Using the unnamed code at the r2SCAN level, we have calculated the longitudinal speed of sound and minimum optical phonon frequency of 15 crystals of space group P4/mmm. The results are collected in the table below.

```
crystal,longitudinal speed of sound (km/s),min. optical phonon at Γ (cm⁻¹)
BaCaSn2O6,6.809,-114
ZrHfAsC,5.910,-75
BaHfZn2,3.523,64
Al5AgWMo,6.397,67
ZrTaGe2,4.985,81
Ba2GaSbO6,6.306,91
HfTa3C4,6.610,117
Hf2TaNbC4,6.919,117
ZrAl6W,6.849,125
Ti2CuRu,6.032,143
V2AlFe3,7.135,155
Zr2HfTiN4,7.665,167
NbAlCo2,6.641,167
ZrHfC2,7.100,179
HfTiC2,7.411,220
```

Across the table, the longitudinal speed of sound spans from 3.523 km/s in BaHfZn2 up to 7.665 km/s in Zr2HfTiN4. On the whole, the data show a positive tendency, with a higher minimum optical phonon frequency mostly found alongside a higher longitudinal speed of sound. Comparing BaCaSn2O6 with Ti2CuRu illustrates a departure from the trend. With a longitudinal speed of sound of 6.809 km/s against 6.032 km/s, BaCaSn2O6 might be expected to follow the pattern, yet its minimum optical phonon frequency of -114 cm⁻¹ is lower than the 143 cm⁻¹ found for Ti2CuRu. Likewise, Hf2TaNbC4 exceeds NbAlCo2 in longitudinal speed of sound, with a higher value of 6.919 km/s against 6.641 km/s, whilst its minimum optical phonon frequency of 117 cm⁻¹ is lower than the 167 cm⁻¹ obtained for NbAlCo2. BaCaSn2O6 and Hf2TaNbC4 have nearly the same longitudinal speed of sound (6.809 km/s and 6.919 km/s) but clearly different values of the minimum optical phonon frequency (-114 cm⁻¹ and 117 cm⁻¹). The 3 crystals that contain barium have a mean longitudinal speed of sound of 5.546 km/s, compared with 6.638 km/s for the remainder.

The phonon frequencies are tabulated with imaginary values shown as negative numbers. Any such value indicates instability of the structure in its present form.